I computed the mean nearest-neighbour distance and density of 9 crystals of three elements at the MACE-MPA-0 level with MACE 0.3.16, and the table below summarizes the values. The column with the mean atomic mass is determined by the formula of each crystal rather than by the calculations.

| crystal | structure | mean atomic mass (u) | mean nearest-neighbour distance (Å) | density (g/cm³) |
|---|---|---|---|---|
| Li2InPb | Heusler | 84 | 3.0345 | 6.5 |
| LiIn2Rh | Heusler | 85 | 2.8297 | 8.1 |
| TiInNi2 | Heusler | 70 | 2.6535 | 8.1 |
| BaCaF4 | P4/mmm | 42 | 2.5066 | 4.0 |
| CoNiAs2 | P-3m1 | 67 | 2.4226 | 7.8 |
| SiSnS4 | P2 | 46 | 2.2265 | 2.9 |
| Nb6CN2 | P312 | 66 | 2.1828 | 7.9 |
| NaCrO2 | C2/m | 27 | 2.1437 | 4.1 |
| NaGaO2 | Pna2_1 | 31 | 1.9802 | 3.8 |

Looking at the mean nearest-neighbour distances and mean atomic masses together, a larger mean nearest-neighbour distance is mostly accompanied by a higher mean atomic mass. The tendency does not hold for BaCaF4 and Nb6CN2. The mean nearest-neighbour distance of BaCaF4 is larger (2.5066 Å, against 2.1828 Å for Nb6CN2). Its mean atomic mass is lower (42 u, against 66 u).

The smallest mean nearest-neighbour distance in this set is that of NaGaO2 (1.9802 Å), and the largest is that of Li2InPb (3.0345 Å). A similar mean nearest-neighbour distance does not imply a similar mean atomic mass, as Nb6CN2 and NaCrO2 show: their mean nearest-neighbour distances are 2.1828 Å and 2.1437 Å, their mean atomic masses 66 u and 27 u.